### Computed mean nearest-neighbour distance, minimum optical phonon frequency, maximum zone-centre phonon frequency without LO shift and band gap across crystals that contain oxygen

Here are calculated values for 9 crystals that contain oxygen, covering mean nearest-neighbour distance, minimum optical phonon frequency, maximum zone-centre phonon frequency without LO shift and band gap, obtained with r2SCAN using the unnamed code.

| crystal | mean nearest-neighbour distance (Å) | min. optical phonon at Γ (cm⁻¹) | max. phonon at Γ, no LO shift (cm⁻¹) | band gap (eV) |
|---|---|---|---|---|
| Cd4Bi2O (I4/mmm) | 2.5050 | -35 | 275 | 0.000 |
| LaLuO3 (R-3c) | 2.2221 | -106 | 663 | 4.350 |
| CaSn2PbO6 (P4/mmm) | 2.1816 | -122 | 801 | 2.449 |
| Ba2TaRuO6 (Fm-3m) | 2.1748 | 123 | 787 | 0.000 |
| Ba2AlSbO6 (P4/mmm) | 2.1282 | 115 | 676 | 1.009 |
| Sr2ScRuO6 (Fm-3m) | 2.1260 | -129 | 831 | 0.602 |
| ZrHf2TiO8 (Immm) | 2.0171 | 62 | 802 | 3.028 |
| Hf2SiSnO8 (I-4m2) | 1.8337 | 45 | 953 | 4.196 |
| WMoO6 (P4/n) | 1.8046 | -185 | 1053 | 1.204 |

Comparing the band gap with the mean nearest-neighbour distance row by row, no consistent pattern shows up.

The phonon frequencies are given with a sign convention in which imaginary values appear as negative numbers. If you see one, the structure is not stable in the form shown.